## Selected crystals that contain lanthanum: calculated bulk modulus, shear modulus and mean nearest-neighbour distance

The 7 crystals that contain lanthanum below are listed with their bulk modulus, shear modulus and mean nearest-neighbour distance, computed by r2SCAN+rVV10 in VASP. The column of mean atomic mass is obtained directly from the composition.

```
crystal     structure  bulk modulus (GPa)  shear modulus (GPa)  mean atomic mass (u)  mean nearest-neighbour distance (Å)
LaCd        CsCl type               46.83                19.96                125.66                               3.3878
LaIn        CsCl type               53.53                23.14                126.86                               3.4113
La3InO          Pm-3m               72.57                41.68                109.51                               2.7417
LaHS           P4/nmm               84.83                44.32                 57.33                               2.6417
LaOF     half-Heusler              132.55                54.84                 57.97                               2.4773
LaB6            Pm-3m              182.06               139.28                 29.11                               1.8557
LaRh3B          Pm-3m              183.85                69.28                 91.69                               2.3016
```

Extremes of shear modulus: maximum 139.28 GPa (LaB6), minimum 19.96 GPa (LaCd). Crystals with a higher bulk modulus tend to have a higher shear modulus. The trend does not hold for LaRh3B relative to LaB6: bulk modulus 183.85 GPa against 182.06 GPa, shear modulus 69.28 GPa against 139.28 GPa. The crystal with the higher bulk modulus thus has the lower shear modulus. LaB6 and LaRh3B have almost the same bulk modulus (182.06 GPa and 183.85 GPa) but clearly different shear modulus (139.28 GPa and 69.28 GPa).